# Crystals that contain strontium: calculated band gaps

We compute the band gaps of 9 crystals that contain strontium with LDA, using GPAW, and collect the results in the table below. A preceding relaxation with PBE provides the crystal structures used here. Unlike the other columns, the mean atomic mass is not a calculated result. It follows from the formula alone.

```
crystal	band gap (eV)	mean atomic mass (u)
Sr2TiRuO6 (P4/mmm)	0.000	42.0
Sr2ZrIrO6 (P4/mmm)	0.000	55.5
SrTaRu2Si2 (P4mm)	0.000	87.8
SrPb (Cmcm)	0.000	147.4
Sr2ScTaO6 (Pmm2)	1.459	49.7
SrTiO3 (cubic perovskite)	1.746	36.7
BaSrZrSnO6 (Pmmm)	3.047	53.1
SrZr2PbO6 (Pmm2)	3.226	57.3
Sr2ZrHfO6 (Pmm2)	3.380	54.1
```

Across the table, the band gap gives no clear indication of the mean atomic mass. The 4 crystals that contain zirconium have a mean band gap of 2.413 eV, and the remaining ones a mean band gap of 0.641 eV.